# Table of minimum optical phonon frequency, Young's modulus and mean nearest-neighbour distance for crystals of four elements

Listed here are 18 crystals of four elements with their minimum optical phonon frequency, Young's modulus and mean nearest-neighbour distance, calculated at the PET-OMAD-S+D3(BJ) level using UPET 0.3.1.

\begin{tabular}{lrrrr}
\hline
crystal & structure & min. optical phonon at Γ (cm⁻¹) & Young's modulus (GPa) & mean nearest-neighbour distance (Å) \\
\hline
AlAgSi2N4 & I-4 & 121 & 247.2 & 1.8262 \\
LiAlSi2N4 & I-4 & 357 & 291.1 & 1.7883 \\
YScGa2N4 & R-3m & 87 & 208.4 & 2.1862 \\
In4GeBi2Te & I-42m & 17 & 35.7 & 2.7013 \\
Y2Sc3GaN6 & C2/m & -31 & 296.3 & 2.2056 \\
Al4Te2SeS & Cm & 39 & 45.7 & 2.4422 \\
ScAl2GaN4 & P-42m & 201 & 195.7 & 1.9252 \\
ScSbTe2Se & P2\_1/m & 46 & 60.3 & 2.7460 \\
ScAl3B4N8 & Pm & 158 & 273.5 & 1.6382 \\
GaIn4Sb2As3 & Cm & 36 & 61.6 & 2.5820 \\
WMo2Se4S2 & Cm & 98 & 117.3 & 2.4466 \\
CsRbSn2Cl6 & P4/mmm & -28 & 28.0 & 2.9353 \\
AlBAsN & P-6m2 & -132 & 98.3 & 1.8717 \\
HfSi2GeO8 & Pm & 124 & 382.9 & 1.8272 \\
AlGaPN & P3m1 & 110 & 136.7 & 2.0434 \\
GaInBN3 & Cm & 134 & 169.3 & 1.7333 \\
YSc2GaN4 & Cmmm & 89 & 303.8 & 2.2000 \\
AlIn2SbAs2 & Imm2 & 44 & 65.7 & 2.5690 \\
\hline
\end{tabular}

Crystals with a higher Young's modulus mostly have a smaller mean nearest-neighbour distance. The tendency does not hold for YSc2GaN4 and GaInBN3. The Young's modulus is 303.8 GPa for YSc2GaN4 and 169.3 GPa for GaInBN3, so it is higher for YSc2GaN4, whereas the mean nearest-neighbour distance of YSc2GaN4 (2.2000 Å) is larger than that of GaInBN3 (1.7333 Å). Y2Sc3GaN6 and AlBAsN also depart from the tendency. Although the Young's modulus of Y2Sc3GaN6 is higher, at 296.3 GPa compared with 98.3 GPa for AlBAsN, its mean nearest-neighbour distance (2.2056 Å) is larger than that of AlBAsN (1.8717 Å). HfSi2GeO8 has the highest Young's modulus in the table, at 382.9 GPa, while CsRbSn2Cl6 has the lowest, at 28.0 GPa. In the table below, a negative phonon frequency stands for an imaginary frequency. I take any such value to mean that the structure is not stable in this form.